Below are the density, lattice parameter a and formation energy of 8 crystals of space group P-62m that contain germanium. Every value was computed with PBE using Quantum ESPRESSO.

| crystal | density (g/cm³) | a (Å) | formation energy (eV/atom) |
|---|---|---|---|
| PdMoGe | 9.85 | 6.391 | -0.1040 |
| Ni6Si2Ge | 7.78 | 6.513 | -0.4348 |
| Pd2Ge | 10.25 | 6.801 | -0.5281 |
| TiCoGe | 7.21 | 6.182 | -0.5924 |
| Pd6SiGe2 | 9.94 | 6.700 | -0.6015 |
| La10Si3Ge3 | 5.81 | 8.997 | -0.6245 |
| Y10Si3Ge3 | 4.96 | 8.480 | -0.7855 |
| Sc10Si3Ge3 | 3.91 | 7.925 | -0.8071 |

There is a general tendency here: where the lattice parameter a is larger, the formation energy is usually lower. Comparing Ni6Si2Ge and TiCoGe shows an exception. The lattice parameter a is larger for Ni6Si2Ge (6.513 Å) than for TiCoGe (6.182 Å). The formation energy, however, is higher for Ni6Si2Ge (-0.4348 eV/atom) than for TiCoGe (-0.5924 eV/atom).

Taking only the 5 crystals that contain silicon, the mean lattice parameter a is 7.723 Å. For the others it is 6.458 Å. The lattice parameter a is largest for La10Si3Ge3 and smallest for TiCoGe, at 8.997 Å and 6.182 Å respectively.